**Calculated shear modulus, mean nearest-neighbour distance, longitudinal speed of sound and Debye temperature of crystals that contain calcium**

The table below lists the shear modulus, mean nearest-neighbour distance, longitudinal speed of sound and Debye temperature of 14 crystals that contain calcium, as they were calculated with PBEsol in VASP.

```
crystal	structure	shear modulus (GPa)	mean nearest-neighbour distance (Å)	longitudinal speed of sound (km/s)	elastic Debye temperature (K)
SrCa	P4/mmm	6.82	4.01	3.215	159.6
Ca2Br3Cl	Pm	10.75	2.80	3.358	194.3
Ba3CaS4	Pm-3m	27.99	3.10	4.625	280.9
CaHgF4	P4/nmm	26.86	2.37	4.529	287.8
CaHfTiPbO6	Pm	46.93	2.02	5.038	360.6
CaCd3O4	Pm-3m	58.48	2.36	5.550	408.9
Ca2ZnWO6	Fm-3m	51.94	2.09	6.211	434.5
Ca6SiSnO2	P4/mmm	51.22	2.55	6.290	467.4
BaCaSn2O6	Fm-3m	92.50	2.21	6.681	533.1
CaLiP	P-62m	43.44	2.74	6.969	536.8
SrCaNb2O6	P4/mmm	77.70	2.16	7.445	545.1
CaTaNO2	P4/mmm	121.81	2.15	7.343	592.6
Ca2FeH6	Fm-3m	47.06	1.78	6.689	638.5
Ca2AlSbO6	Fm-3m	107.27	2.05	8.168	697.3
```

Among the crystals of the table, SrCa had the largest mean nearest-neighbour distance, at 4.01 Å, and Ca2FeH6 the smallest, at 1.78 Å. Where the Debye temperature was higher, the mean nearest-neighbour distance was mostly smaller. This did not hold for CaLiP and CaHfTiPbO6. The Debye temperature of CaLiP was higher (536.8 K against 360.6 K), while its mean nearest-neighbour distance was larger (2.74 Å against 2.02 Å).